The table below lists the net spin moment per atom, density of states near the Fermi level and degree of spin polarisation near the Fermi level of 7 crystals that contain copper, all calculated with PW91 in VASP. We did not relax the structures again here. They come from an earlier relaxation with PBEsol.

\begin{tabular}{lrrrr}
\hline
crystal & structure & net moment per atom (μB) & DOS within 0.2 eV of the Fermi level (states/eV per atom) & degree of spin polarisation (\%) \\
\hline
ScTiCu2 & Pmm2 & 0.090 & 0.9 & 21.95 \\
V2Cu3Ir3 & P-4m2 & 0.163 & 1.0 & 29.35 \\
In2CoCu & P-6m2 & 0.173 & 0.7 & 27.02 \\
K4CrCuS4 & I222 & 0.300 & 0.5 & 100.00 \\
Co3Cu3Sn2 & R3m & 0.302 & 0.9 & 56.96 \\
KMnCu3S4 & P-43m & 0.333 & 0.6 & 100.00 \\
CoCu2Ag & P2 & 0.352 & 0.8 & 60.36 \\
\hline
\end{tabular}

- No crystal in the table has a net spin moment per atom above that of CoCu2Ag (0.352 μB) or below that of ScTiCu2 (0.090 μB).
- On the whole, the net spin moment per atom goes up as the degree of spin polarisation near the Fermi level goes up. Expect some exceptions.
- Take K4CrCuS4 (degree of spin polarisation near the Fermi level 100.00 %, net spin moment per atom 0.300 μB) and CoCu2Ag (degree of spin polarisation near the Fermi level 60.36 %, net spin moment per atom 0.352 μB). The first has the higher degree of spin polarisation near the Fermi level, but its net spin moment per atom is smaller, which goes against the trend.